**Crystals of 5 elements: effective hole mass and band gap**

The table below lists the effective hole mass and band gap of 15 crystals of 5 elements. All values were calculated with PBEsol in VASP. Before these calculations, the crystal structures were relaxed with PBE, which is another method. It should be kept in mind that these calculations cannot tell whether every one of these crystals can be made. Some of them exist only on paper.

| crystal | hole mass (mₑ) | band gap (eV) |
|---|---|---|
| HfSiGe2N4O2 (P1) | 4.3 | 2.7 |
| LuSc3Al2Ga2O12 (R3) | 2.9 | 4.3 |
| NaLiTaNbO6 (R3) | 2.5 | 3.1 |
| NbVZnCdO7 (P1) | 2.4 | 2.8 |
| K4Na2Al2As3P (Cm) | 2.3 | 1.1 |
| YSc2Al2InN6 (P1) | 2.1 | 2.4 |
| HfSi2GeN4O2 (P1) | 1.5 | 3.6 |
| ZrHfSiGeO8 (I-4) | 1.5 | 4.0 |
| BaSrHfTiO6 (Pmmm) | 1.2 | 2.3 |
| Ba3ZrSnPbO9 (Amm2) | 1.1 | 0.7 |
| Ga4Tl4TeSe6S (Amm2) | 0.7 | 0.5 |
| Mg2Zn3CdSe5S (P3m1) | 0.4 | 1.0 |
| Mg2Zn2Cd2Se5S (P3m1) | 0.3 | 0.9 |
| Cs2SnPbICl5 (Pmmm) | 0.1 | 1.1 |
| Cs2SnPbI3Cl3 (Pmmm) | 0.1 | 1.0 |

As a rough trend, the band gap is larger for crystals whose effective hole mass is larger. Ba3ZrSnPbO9 and Cs2SnPbICl5 go against this tendency. Ba3ZrSnPbO9 has the larger effective hole mass of the two (1.1 mₑ against 0.1 mₑ), but its band gap (0.7 eV) is smaller than that of Cs2SnPbICl5 (1.1 eV). For the crystals that contain oxygen, 8 in total, the mean band gap is 2.9 eV. For the rest it is 1.1 eV.